The workflow computed band gaps for 16 crystals that contain aluminium. It used PBE+D3(BJ)+SOC as the method and GPAW as the program. The results are collected in the following table. The calculations start from structures that had already been relaxed with PBE. The mean atomic mass is fixed by the composition. The calculations play no part in it. The results say nothing about whether every crystal can be made. Some of these crystals exist only on paper.

| crystal | structure | band gap (eV) | mean atomic mass (u) |
|---|---|---|---|
| Al3Ag | Cu3Au type | 0.000 | 47.2 |
| Al4SbAsP2 | Pmm2 | 0.586 | 45.8 |
| AlAgS2 | I-42d | 1.840 | 49.7 |
| GaAlN2 | R3m | 2.598 | 31.2 |
| AlGa2SbP2 | I-4m2 | 0.312 | 58.4 |
| GaAlN2 | P3m1 | 2.772 | 31.2 |
| AlCuS2 | I-42d | 1.642 | 38.7 |
| AlAs | zinc blende | 1.396 | 51.0 |
| AlN | zinc blende | 3.291 | 20.5 |
| AlP | zinc blende | 1.605 | 29.0 |
| Al2CuAgS4 | I-4 | 1.558 | 44.2 |
| Al2AsP | P-4m2 | 1.196 | 40.0 |
| AlAg3 | Cu3Au type | 0.000 | 87.6 |
| AlAuSe2 | P3m1 | 0.000 | 95.5 |
| Al2Ga4PN5 | P3m1 | 0.000 | 36.2 |
| AlAg | P4/mmm | 0.000 | 67.4 |

Going down the group in the series AlN 3.291 eV, AlP 1.605 eV, AlAs 1.396 eV, the band gap decreases at every step. The data show an inverse tendency. A higher mean atomic mass generally comes with a smaller band gap. Compare AlAgS2 with Al2Ga4PN5. The mean atomic mass is 49.7 u for AlAgS2 and 36.2 u for Al2Ga4PN5, so it is higher for AlAgS2. The band gap is 1.840 eV for AlAgS2 and 0.000 eV for Al2Ga4PN5, which is larger for AlAgS2. Averaged over the 4 crystals that contain nitrogen, the band gap is 2.165 eV. Averaged over the others, it is 0.845 eV.